For 13 crystals of space group P-6m2, we calculated the formation energy and density of states near the Fermi level with PBEsol, using VASP 6.6.1, and collect the results here. The mean atomic mass is not a calculated result but follows from the formula.

```
crystal,formation energy (eV/atom),DOS within 0.2 eV of the Fermi level (states/eV per atom),mean atomic mass (u)
Zr2GeO3,-2.1306,0.515,50.51
Sc2InP3,-0.8689,0.201,49.61
Sc2GaP3,-0.8673,0.237,42.09
Hf4AlGaC2,-0.7889,0.296,104.34
GaPd4Ge,-0.5334,0.424,94.67
NaSmNi4Si2,-0.3984,1.783,58.04
Ta2Mo3C5,-0.2383,0.421,70.98
CuPd2Sn,-0.1334,0.410,98.77
Co6NiPt,-0.0374,0.696,75.92
PtRu9,0.0043,0.852,110.47
Nb6GePb,0.0105,1.096,104.66
InAg4,0.0347,0.249,109.26
Au3Sb,0.1423,0.358,178.17
```

As the formation energy rises, the mean atomic mass mostly rises too, though not in every case. Compare Ta2Mo3C5 and Hf4AlGaC2: Ta2Mo3C5 has the higher formation energy, -0.2383 eV/atom against -0.7889 eV/atom, yet its mean atomic mass of 70.98 u is lower than the 104.34 u found for Hf4AlGaC2. For the 3 crystals that contain germanium, the mean formation energy is -0.8845 eV/atom, compared with -0.3151 eV/atom for all other entries. The highest formation energy in the table belongs to Au3Sb (0.1423 eV/atom), the lowest to Zr2GeO3 (-2.1306 eV/atom).